Here are 11 oxygen interstitials. For each one the table gives the defect formation energy and maximum shift of a host atom. These are calculated values, from MACE-MPA-0 runs in MACE.

| crystal | crystal structure | defect | defect formation energy (eV) | max. shift of a host atom (Å) |
|---|---|---|---|---|
| ZrTiN2 | R-3m | O interstitial, cell of 33 atoms | 0.8 | 0.24 |
| ScInCu2O4 | P2/m | O interstitial, cell of 33 atoms | -0.4 | 0.35 |
| Al3CuRu | I4mm | O interstitial, cell of 26 atoms | -2.5 | 0.61 |
| Zr2CO | P4/mmm | O interstitial, cell of 33 atoms | -1.8 | 0.42 |
| Si2GeO6 | C2 | O interstitial, cell of 37 atoms | 1.9 | 0.81 |
| TaC | I4/mmm | O interstitial, −2% biaxial strain in the (001) plane, cell of 33 atoms | 3.1 | 0.29 |
| GeTe | R3m | O interstitial, cell of 33 atoms | -0.8 | 0.42 |
| Hf2Cu | I4/mmm | O interstitial, cell of 28 atoms | -4.4 | 0.14 |
| Ba2HfTiO6 | Amm2 | O interstitial, cell of 31 atoms | 1.1 | 0.77 |
| HfNbN2 | P-6m2 | O interstitial, cell of 37 atoms | 0.0 | 0.24 |
| SrTiO3 | cubic perovskite | O interstitial, cell of 41 atoms | 3.6 | 0.31 |

The maximum shift of a host atom ranges from 0.14 Å for the O interstitial in Hf2Cu to 0.81 Å for the O interstitial in Si2GeO6. Sorting by maximum shift of a host atom does not sort by defect formation energy. In this set they seem unrelated. Split the table in two. The 5 crystals that contain oxygen have a mean maximum shift of a host atom of 0.53 Å. The others have a mean of 0.32 Å.